# Maximum zone-centre phonon frequency without LO shift, volume per atom and formation energy of crystals of three elements

Calculations with MACE-MPA-0 in MACE 0.3.16 supply the maximum zone-centre phonon frequency without LO shift, volume per atom and formation energy of 14 crystals of three elements, which the following table sets side by side. Unlike the other columns, the mean atomic mass needs no calculation beyond the formula itself.

\begin{tabular}{lrrrrr}
\hline
crystal & structure & max. phonon at Γ, no LO shift (cm⁻¹) & volume per atom (Å³) & mean atomic mass (u) & formation energy (eV/atom) \\
\hline
KBiTe2 & R-3m & 136.1 & 37.844 & 125.82 & -0.65 \\
In2SbP & R3m & 277.4 & 31.203 & 95.59 & -0.12 \\
Y2CdSe4 & spinel & 204.7 & 29.865 & 86.59 & -1.54 \\
Cu3PTe4 & I-42m & 258.3 & 26.257 & 91.50 & -0.04 \\
Si4Ge3Sn3 & Imm2 & 355.7 & 25.211 & 68.64 & 0.10 \\
Ti2HgN2 & P4mm & 519.8 & 17.135 & 64.87 & -0.87 \\
Fe6CoPd5 & P4/mmm & 224.8 & 13.626 & 77.18 & -0.02 \\
SrCaO4 & I422 & 806.6 & 13.089 & 31.95 & -1.95 \\
Ta2NbC3 & I4/mmm & 608.1 & 11.273 & 81.81 & -0.61 \\
MgTiO3 & I4/mcm & 882.9 & 10.708 & 24.03 & -2.85 \\
ZrMo3N4 & P2/m & 586.5 & 10.671 & 54.39 & -0.56 \\
TiV2C2 & R-3m & 630.8 & 10.660 & 34.75 & -0.65 \\
TaMo3N4 & P-3m1 & 588.6 & 10.204 & 65.60 & -0.54 \\
VMo2N3 & Cmc2\_1 & 577.4 & 9.650 & 47.48 & -0.57 \\
\hline
\end{tabular}

The highest maximum zone-centre phonon frequency without LO shift belongs to MgTiO3 (882.9 cm⁻¹) and the lowest to KBiTe2 (136.1 cm⁻¹). Crystals with a higher maximum zone-centre phonon frequency without LO shift mostly have a lower mean atomic mass. With a maximum zone-centre phonon frequency without LO shift of 608.1 cm⁻¹, Ta2NbC3 outranks Ti2HgN2 at 519.8 cm⁻¹. Its mean atomic mass, however, comes out higher: 81.81 u for Ta2NbC3 against 64.87 u for Ti2HgN2. Compare In2SbP with Y2CdSe4 and the rule fails again. The maximum zone-centre phonon frequency without LO shift is higher for In2SbP, 277.4 cm⁻¹ rather than 204.7 cm⁻¹. The mean atomic mass, however, is higher for In2SbP: 95.59 u, where Y2CdSe4 has 86.59 u. On average, the maximum zone-centre phonon frequency without LO shift comes to 677.8 cm⁻¹ for the 3 crystals that contain titanium and to 420.4 cm⁻¹ for the rest.